## Computed maximum atomic spin moment and gap between filled and empty levels across point defects in crystals that contain oxygen

The maximum atomic spin moment and gap between filled and empty levels of 8 point defects in crystals that contain oxygen follow, all computed in the unnamed plane-wave code with DD-PBE0. Structure relaxation precedes these calculations and uses r2SCAN.

| crystal | crystal structure | defect | max. spin moment of an atom (μB) | gap between filled and empty levels (eV) |
|---|---|---|---|---|
| BiFeO3 | R3c | Au-doped, cell of 40 atoms | 3.811 | 1.4 |
| MgVO3 | Cmcm | Bi-doped, cell of 40 atoms | 0.807 | 3.7 |
| Sc2O3 | C2/m | Ti-doped, cell of 45 atoms | 0.730 | 2.8 |
| GeO2 | P4_12_12 | Ag-doped, cell of 24 atoms | 0.416 | 2.3 |
| Ca2Sn3O8 | C2/m | Ga-doped, cell of 26 atoms | 0.236 | 1.2 |
| YGaO3 | Pnma | Cd-doped, cell of 40 atoms | 0.224 | 1.3 |
| Ba5Ta4O15 | P-3m1 | Cs-doped, cell of 24 atoms | 0.147 | 0.0 |
| BaCu2O2 | I4_1/amd | Cd-doped, cell of 30 atoms | 0.134 | 1.0 |

At the top in maximum atomic spin moment stands Au-doped BiFeO3 with 3.811 μB, at the bottom Cd-doped BaCu2O2 with 0.134 μB. As a rule, where the gap between filled and empty levels is larger, the maximum atomic spin moment is larger too. Compare Ti-doped Sc2O3 with Au-doped BiFeO3: the gap between filled and empty levels of Ti-doped Sc2O3 is larger at 2.8 eV (against 1.4 eV), but its maximum atomic spin moment of 0.730 μB is smaller than the 3.811 μB of Au-doped BiFeO3.